Data set: band gap and density of crystals that contain lutetium

Included here are 9 crystals that contain lutetium, each with its band gap and density. The calculations were carried out in the unnamed code at the PBEsol level. Measured band gaps are usually larger than those obtained with PBEsol.

<table>
<tr><th>crystal</th><th>structure</th><th>band gap (eV)</th><th>density (g/cm³)</th></tr>
<tr><td>LuSe</td><td>rock salt</td><td>0.0</td><td>9.86</td></tr>
<tr><td>LuPd2Sn</td><td>Heusler</td><td>0.0</td><td>11.60</td></tr>
<tr><td>LuS</td><td>rock salt</td><td>0.0</td><td>9.20</td></tr>
<tr><td>Lu2CuO4</td><td>I4/mmm</td><td>0.0</td><td>9.79</td></tr>
<tr><td>LuWO4</td><td>Cmmm</td><td>0.0</td><td>9.41</td></tr>
<tr><td>LuIn3C3</td><td>P6_3/mmc</td><td>0.3</td><td>8.42</td></tr>
<tr><td>KLuTe2</td><td>R-3m</td><td>1.1</td><td>5.87</td></tr>
<tr><td>Lu3NbO7</td><td>Cmcm</td><td>2.7</td><td>8.95</td></tr>
<tr><td>LuScB2O6</td><td>R-3</td><td>4.5</td><td>5.32</td></tr>
</table>

On the whole, band gap and density move in opposite directions: where the band gap is larger, the density tends to be lower. The trend does not hold for Lu3NbO7 and LuIn3C3. Although Lu3NbO7 has the larger band gap of the two (2.7 eV versus 0.3 eV), its density of 8.95 g/cm³ is higher than that of LuIn3C3 (8.42 g/cm³). Of the crystals listed, LuScB2O6 has the lowest density (5.32 g/cm³) and LuPd2Sn the highest (11.60 g/cm³).